Using LDA in SIESTA, the Fermi velocity and basal-plane product of resistivity and mean free path were calculated for 8 crystals of three elements, and the results are tabulated below. All structures were relaxed with PBEsol before these calculations. The mean atomic mass column follows directly from each formula and was not calculated.

```json
[
  {"crystal": "MoSiC2", "structure": "P-4m2", "mean Fermi velocity (×10⁵ m/s)": 3.974, "basal-plane product of resistivity and mean free path (×10⁻¹⁶ Ω m²)": 7.5, "mean atomic mass (u)": 37.01},
  {"crystal": "TaSiC2", "structure": "P-4m2", "mean Fermi velocity (×10⁵ m/s)": 4.131, "basal-plane product of resistivity and mean free path (×10⁻¹⁶ Ω m²)": 9.5, "mean atomic mass (u)": 58.26},
  {"crystal": "TiWN", "structure": "P3m1", "mean Fermi velocity (×10⁵ m/s)": 5.465, "basal-plane product of resistivity and mean free path (×10⁻¹⁶ Ω m²)": 10.5, "mean atomic mass (u)": 81.90},
  {"crystal": "WSiC2", "structure": "R3m", "mean Fermi velocity (×10⁵ m/s)": 3.469, "basal-plane product of resistivity and mean free path (×10⁻¹⁶ Ω m²)": 13.3, "mean atomic mass (u)": 58.99},
  {"crystal": "HfWSi", "structure": "P3m1", "mean Fermi velocity (×10⁵ m/s)": 3.635, "basal-plane product of resistivity and mean free path (×10⁻¹⁶ Ω m²)": 14.7, "mean atomic mass (u)": 130.14},
  {"crystal": "WSiGe", "structure": "I4mm", "mean Fermi velocity (×10⁵ m/s)": 4.937, "basal-plane product of resistivity and mean free path (×10⁻¹⁶ Ω m²)": 48.4, "mean atomic mass (u)": 94.85},
  {"crystal": "TiWC", "structure": "P3m1", "mean Fermi velocity (×10⁵ m/s)": 2.202, "basal-plane product of resistivity and mean free path (×10⁻¹⁶ Ω m²)": 48.9, "mean atomic mass (u)": 81.24},
  {"crystal": "HfWC", "structure": "P3m1", "mean Fermi velocity (×10⁵ m/s)": 2.248, "basal-plane product of resistivity and mean free path (×10⁻¹⁶ Ω m²)": 50.6, "mean atomic mass (u)": 124.78}
]
```

The largest basal-plane product of resistivity and mean free path belongs to HfWC and the smallest basal-plane product of resistivity and mean free path to MoSiC2. The mean atomic mass and the basal-plane product of resistivity and mean free path broadly move together: crystals with a higher mean atomic mass generally have a larger basal-plane product of resistivity and mean free path. HfWSi and TiWC run against this: HfWSi has the higher mean atomic mass (130.14 u against 81.24 u), yet its basal-plane product of resistivity and mean free path is smaller, 14.7 ×10⁻¹⁶ Ω m² against 48.9 ×10⁻¹⁶ Ω m². Compare TiWN and TiWC: close in mean atomic mass (81.90 u, 81.24 u), they are well apart in basal-plane product of resistivity and mean free path (10.5 ×10⁻¹⁶ Ω m², 48.9 ×10⁻¹⁶ Ω m²). Splitting the table, the 5 crystals that contain silicon give a mean basal-plane product of resistivity and mean free path of 18.7 ×10⁻¹⁶ Ω m², and the rest give 36.7 ×10⁻¹⁶ Ω m².